The density and lattice parameter a below were calculated for 17 crystals of space group Pm-3m that contain oxygen with SevenNet-l3i5, using SevenNet. The mean atomic mass column is derived from the formula, not computed.

<table>
<tr><th>crystal</th><th>density (g/cm³)</th><th>mean atomic mass (u)</th><th>a (Å)</th></tr>
<tr><td>Zr3HfO8</td><td>7.13</td><td>48.35</td><td>5.132</td></tr>
<tr><td>ZnCu3O4</td><td>6.89</td><td>40.00</td><td>4.257</td></tr>
<tr><td>Ce3ZrO8</td><td>6.80</td><td>53.30</td><td>5.386</td></tr>
<tr><td>Zn3CuO4</td><td>6.71</td><td>40.46</td><td>4.310</td></tr>
<tr><td>La3ZrO</td><td>6.62</td><td>104.79</td><td>5.083</td></tr>
<tr><td>FeNi3O4</td><td>6.34</td><td>36.99</td><td>4.264</td></tr>
<tr><td>Zr3SnO8</td><td>6.32</td><td>43.36</td><td>5.153</td></tr>
<tr><td>Ba3PbO</td><td>6.15</td><td>127.04</td><td>5.556</td></tr>
<tr><td>Fe3NiO4</td><td>5.79</td><td>36.28</td><td>4.367</td></tr>
<tr><td>Zr3VO8</td><td>5.75</td><td>37.72</td><td>5.075</td></tr>
<tr><td>Zr3TiO8</td><td>5.70</td><td>37.46</td><td>5.078</td></tr>
<tr><td>Sr3PbO</td><td>5.67</td><td>97.21</td><td>5.220</td></tr>
<tr><td>MgFe3O4</td><td>5.28</td><td>31.98</td><td>4.318</td></tr>
<tr><td>Ca3PbO</td><td>4.90</td><td>68.69</td><td>4.881</td></tr>
<tr><td>Sc3ZnO</td><td>4.26</td><td>43.25</td><td>4.383</td></tr>
<tr><td>Mg3FeO4</td><td>4.07</td><td>24.09</td><td>4.285</td></tr>
<tr><td>Ca3MgO</td><td>2.09</td><td>32.11</td><td>5.030</td></tr>
</table>

The lattice parameter a ranges from 4.257 Å for ZnCu3O4 to 5.556 Å for Ba3PbO. In most cases, a crystal with a higher mean atomic mass also has a larger lattice parameter a. Not all crystals follow this. ZnCu3O4 has a higher mean atomic mass than Ca3MgO (40.00 u against 32.11 u) but a smaller lattice parameter a (4.257 Å against 5.030 Å). Down the group, the lattice parameter a rises step by step: Ca3PbO 4.881 Å, Sr3PbO 5.220 Å, Ba3PbO 5.556 Å.